Take 13 films with (100) faces. Their electron affinity, minimum direct gap, mean nearest-neighbour distance and surface energy, as listed below, were obtained from PBEsol calculations in VASP.

```
crystal         crystal structure    film  electron affinity (eV)  minimum direct gap (eV)  mean nearest-neighbour distance (Å)  surface energy (J/m²)
Ga2InAs2P(100)               Imm2   4.0 Å                    3.83                      1.4                                 2.38                    0.5
Al4GaP5(100)                  I-4   8.6 Å                    4.91                      0.9                                 2.32                    1.5
MgHg2Te3(100)               I-4m2   6.9 Å                    4.02                      1.1                                 2.77                    0.3
Al2GaN3(100)               Cmc2_1   9.4 Å                    3.25                      2.6                                 1.85                    2.4
HfTiO4(100)                  C2/m  10.1 Å                    3.71                      2.6                                 1.94                    1.1
Ga3Sb2P(100)                 Imm2   8.3 Å                    4.05                      0.9                                 2.44                    0.6
Li2GeO3(100)               Cmc2_1  14.4 Å                    2.54                      3.7                                 1.80                    0.6
Zn5TeS4(100)                I-4m2   5.9 Å                    3.74                      1.4                                 2.31                    0.5
LiLaSb2(100)               P4/nmm   6.5 Å                    2.86                      0.5                                 2.88                    1.0
LaNbSi2O8(100)              I-4m2  10.3 Å                    4.47                      2.5                                 1.73                    0.5
Al3In2P5(100)                Imm2   4.0 Å                    3.74                      2.1                                 2.34                    0.7
GaAl3N4(100)               Pmn2_1   7.8 Å                    3.29                      2.5                                 1.85                    2.3
Al2GaP2N(100)                Imm2   9.0 Å                    4.39                      0.8                                 2.12                    0.9
```

In the table, Li2GeO3(100) has the largest minimum direct gap. That value is 3.7 eV. At the other end sits LiLaSb2(100), with 0.5 eV. The minimum direct gap and the mean nearest-neighbour distance tend to go opposite ways. A larger minimum direct gap usually comes with a smaller mean nearest-neighbour distance. There can be exceptions.

Not every pair follows this. For Ga2InAs2P(100), the minimum direct gap is 1.4 eV, above the 0.8 eV of Al2GaP2N(100). But the mean nearest-neighbour distance of Ga2InAs2P(100) is 2.38 Å, which is larger than the 2.12 Å of Al2GaP2N(100). Take the 3 crystals that contain oxygen as one group. Their minimum direct gap averages 2.9 eV. Everything else averages 1.4 eV.